Here we have 13 crystals of three elements, and for each one the table lists the minimum direct gap, effective hole mass and volume per atom, all calculated with rev-vdW-DF2 in VASP 6.6.1.

```
crystal	structure	minimum direct gap (eV)	hole mass (mₑ)	volume per atom (Å³)
Hf2Se3S	Pm	0.6	0.3	24.175
As4Te3S3	Cm	0.5	0.3	24.587
Ge5Sn3Se8	P1	0.8	0.4	25.091
Ge3PbSe4	Pm	0.7	0.4	24.910
HfSn2S6	C2/m	0.8	0.6	22.890
Mg2TeS	P-4m2	1.7	0.6	27.794
W4Se5S3	Pm	1.2	0.8	19.593
MoSeS	P-6m2	0.8	0.8	19.119
HfSnS4	P3m1	1.7	0.9	22.706
Mo4Se7S	Cm	1.3	1.0	20.164
SrGeCl4	P4/nmm	3.1	1.4	25.123
MgGeO2	Cm	2.0	1.8	12.143
CrMoO6	P2_1/m	1.6	2.0	12.322
```

There's a trend here: go to a larger minimum direct gap and the effective hole mass tends to be larger too. Take Mg2TeS and Mo4Se7S, though. The minimum direct gap of Mg2TeS is larger, 1.7 eV to 1.3 eV, but its effective hole mass, at 0.6 mₑ, is smaller than the 1.0 mₑ of Mo4Se7S. The 6 crystals that contain selenium have a mean minimum direct gap of 0.9 eV, and the rest a mean of 1.6 eV.